Calculated change in volume per atom and distance to the site's neighbours for 17 point defects in crystals that contain sulfur (PET-OMat-S, UPET).

```
crystal	crystal structure	defect	change in volume (%)	mean distance to neighbours (Å)
Mg6SeS5	P3m1	Sb-doped, cell of 48 atoms	1.1	2.741
MgCdSeS	R3m	As-doped, cell of 28 atoms	1.6	2.586
CaSO4	Cmcm	16.7% Y	-1.0	2.426
LiCo2S2O2	Cm	25% P	11.2	2.277
Zn5SeS4	Cm	Au-doped, cell of 30 atoms	1.1	2.498
Pd4S	P-42_1c	P-doped, cell of 40 atoms	-0.1	2.392
Zn2SeS	R3m	Cd-doped, cell of 28 atoms	1.8	2.587
NiS2	Pa-3	12.5% Se	2.4	2.381
VTl2CS	P-6m2	P-doped, cell of 35 atoms	3.5	2.417
Co3Sn2S2	R-3m	P-doped, cell of 28 atoms	-0.4	2.173
Sc2SeSO	P6_3mc	8.33% Ca	4.0	2.339
ZnCd2HgS4	P3m1	Ag-doped, cell of 32 atoms	-0.8	2.515
Al2HgS4	P-42m	25% Cl	19.3	2.741
Cd8SeS7	Cmmm	As-doped, cell of 32 atoms	1.0	2.785
ScVSi2S2	P4mm	Ti-doped, cell of 24 atoms	1.2	2.631
AuPS4	I-4	Hg-doped, cell of 24 atoms	4.2	2.581
HfS2	I4_1/amd	As-doped, cell of 24 atoms	0.6	2.686
```

In this table the distance to the site's neighbours and the change in volume per atom show no clear relation. Averaged over the 3 crystals that contain oxygen, the distance to the site's neighbours is 2.347 Å. The remaining crystals average 2.551 Å.